### Formation energy, mean nearest-neighbour distance and density across a set of crystals of space group P3m1

MACE was used with MACE-MPA-0 to calculate formation energy, mean nearest-neighbour distance and density. The calculations cover 9 crystals of space group P3m1. The table below gives the results. Mean atomic masses are taken from the chemical formulas. They are not outputs of the calculations.

```
crystal     mean atomic mass (u)  formation energy (eV/atom)  mean nearest-neighbour distance (Å)  density (g/cm³)
Al3In5N8                    47.9                       −0.43                               2.0160            5.698
KNa2Nb3O9                   33.9                       −2.58                               2.0495            4.221
Nb3VSiC3                    49.2                       −0.53                               2.2290            6.790
GdYO3                       58.8                       −3.62                               2.3048            6.909
Zn5SnSe3S3                  64.9                       −0.65                               2.4389            4.509
CoNi2Cu3                    61.2                        0.03                               2.5026            8.905
Co3Ru2W                     93.8                        0.17                               2.5426           12.027
CoPtMo2                    111.5                        0.07                               2.6246           12.822
In2SbAs                    106.6                       −0.17                               2.7264            5.385
```

The mean nearest-neighbour distance and the mean atomic mass mostly rise together. Where the mean nearest-neighbour distance is larger, the mean atomic mass is usually higher too. Compare KNa2Nb3O9 with Al3In5N8. The mean nearest-neighbour distance is 2.0495 Å for KNa2Nb3O9 and 2.0160 Å for Al3In5N8, so it is larger for KNa2Nb3O9. The mean atomic mass is 33.9 u for KNa2Nb3O9 and 47.9 u for Al3In5N8, which is lower for KNa2Nb3O9. The largest mean nearest-neighbour distance in the table is that of In2SbAs, 2.7264 Å. The smallest is that of Al3In5N8, 2.0160 Å.